## Films with (10-10) faces that contain selenium: surface energy and mean nearest-neighbour distance

This screening covers 6 films with (10-10) faces that contain selenium. For each crystal, the surface energy and mean nearest-neighbour distance were computed at the SevenNet-0 level using SevenNet.

\begin{tabular}{lrrrr}
\hline
crystal & crystal structure & film & surface energy (J/m²) & mean nearest-neighbour distance (Å) \\
\hline
CdPb2SeS2(10-10) & P-3m1 & 14.2 Å & 0.27 & 2.76 \\
CoSe(10-10) & NiAs type & 9.2 Å & 0.31 & 2.39 \\
TiSe(10-10) & NiAs type & 11.6 Å & 0.51 & 2.54 \\
Zn2SeS(10-10) & P6\_3mc & 6.8 Å & 0.38 & 2.31 \\
CuSe(10-10) & NiAs type & 13.4 Å & 0.29 & 2.53 \\
Sn3Te2Se(10-10) & P-3m1 & 7.6 Å & 0.22 & 2.90 \\
\hline
\end{tabular}

The mean nearest-neighbour distance generally decreases with increasing surface energy. This holds for most, though not necessarily all, of the crystals. The trend does not hold for TiSe(10-10) and CoSe(10-10). TiSe(10-10) has a higher surface energy than CoSe(10-10) (0.51 J/m² and 0.31 J/m²). Its mean nearest-neighbour distance of 2.54 Å is still larger than the 2.39 Å of CoSe(10-10). Of all crystals listed, Sn3Te2Se(10-10) has the largest mean nearest-neighbour distance (2.90 Å). Zn2SeS(10-10) has the smallest mean nearest-neighbour distance (2.31 Å).